For 17 crystals of space group P3m1, the effective hole mass and effective electron mass were calculated with GLLB-SC in GPAW 26.7.0. The values are given below. The calculations used structures previously relaxed with PBE+D3(BJ). The mean atomic mass requires no calculation beyond the formula.

| crystal | mean atomic mass (u) | hole mass (mₑ) | electron mass (mₑ) |
|---|---|---|---|
| HgPb2I6 | 152.9 | 0.933 | 0.85 |
| TiSn3Se4S4 | 70.7 | 0.313 | 0.80 |
| TiSn2SeS5 | 58.3 | 0.242 | 0.78 |
| WMo3Se5S3 | 80.2 | 0.988 | 0.66 |
| W2Mo2Se5S3 | 87.6 | 0.986 | 0.61 |
| ZrSeS | 67.4 | 0.385 | 0.59 |
| W4SeS7 | 86.6 | 0.847 | 0.57 |
| Mo2TeSe3 | 92.7 | 1.175 | 0.52 |
| GeSn3Se4S4 | 72.7 | 0.649 | 0.51 |
| HfAsI | 126.8 | 2.651 | 0.49 |
| Sn4SeS7 | 64.9 | 0.922 | 0.42 |
| Zn2BrCl3 | 52.8 | 0.863 | 0.40 |
| Mg2BrCl3 | 39.1 | 0.959 | 0.39 |
| Pt2Sn2SeS7 | 77.6 | 1.096 | 0.39 |
| Sn2Se3S | 84.4 | 0.762 | 0.31 |
| CuI | 95.2 | 0.571 | 0.23 |
| In2SeS | 85.2 | 0.260 | 0.14 |

Sorting by the mean atomic mass gives no clear ordering of the effective electron mass.

Whether each of these crystals can actually be made is not established by such calculations, and some are known only on paper.